The table below gives the band gap, electron affinity and ionisation energy for 11 films that contain fluorine, all of them calculated with HSE06@PBE in GPAW. All calculations start from structures that I relaxed previously with r2SCAN.

<table>
<tr><th>crystal</th><th>crystal structure</th><th>film</th><th>band gap (eV)</th><th>electron affinity (eV)</th><th>ionisation energy (eV)</th></tr>
<tr><td>CsKF2(110)</td><td>P4/mmm</td><td>5.7 Å</td><td>6.1</td><td>0.7</td><td>6.81</td></tr>
<tr><td>SrF2(111)</td><td>fluorite</td><td>16.6 Å</td><td>8.5</td><td>1.0</td><td>9.50</td></tr>
<tr><td>CaF2(111)</td><td>fluorite</td><td>18.8 Å</td><td>8.8</td><td>1.1</td><td>9.86</td></tr>
<tr><td>Cs2SiF6(110)</td><td>Fm-3m</td><td>6.3 Å</td><td>8.4</td><td>1.1</td><td>9.47</td></tr>
<tr><td>YOF(100)</td><td>P4/nmm</td><td>5.7 Å</td><td>4.8</td><td>1.1</td><td>5.92</td></tr>
<tr><td>CaClF(11-20)</td><td>P6_3/mmc</td><td>7.9 Å</td><td>6.9</td><td>1.3</td><td>8.21</td></tr>
<tr><td>LuF3(11-20)</td><td>P-3m1</td><td>7.7 Å</td><td>9.2</td><td>1.6</td><td>10.79</td></tr>
<tr><td>NaBiF4(11-20)</td><td>R-3m</td><td>8.0 Å</td><td>5.8</td><td>1.7</td><td>7.57</td></tr>
<tr><td>MgF2(101)</td><td>rutile</td><td>7.7 Å</td><td>8.3</td><td>1.9</td><td>10.17</td></tr>
<tr><td>CsSbF6(11-20)</td><td>R-3</td><td>11.3 Å</td><td>7.9</td><td>3.5</td><td>11.31</td></tr>
<tr><td>AgHF2(11-20)</td><td>R-3m</td><td>9.2 Å</td><td>3.8</td><td>3.6</td><td>7.48</td></tr>
</table>

The calculated ionisation energy is lowest for YOF(100), with 5.92 eV, and highest for CsSbF6(11-20), with 11.31 eV. On the whole, the band gap rises with the ionisation energy: where the ionisation energy is higher, the band gap is mostly larger too. This does not hold for CsSbF6(11-20) and SrF2(111). Although CsSbF6(11-20) has the higher ionisation energy (11.31 eV against 9.50 eV), its band gap (7.9 eV) is smaller than that of SrF2(111) (8.5 eV).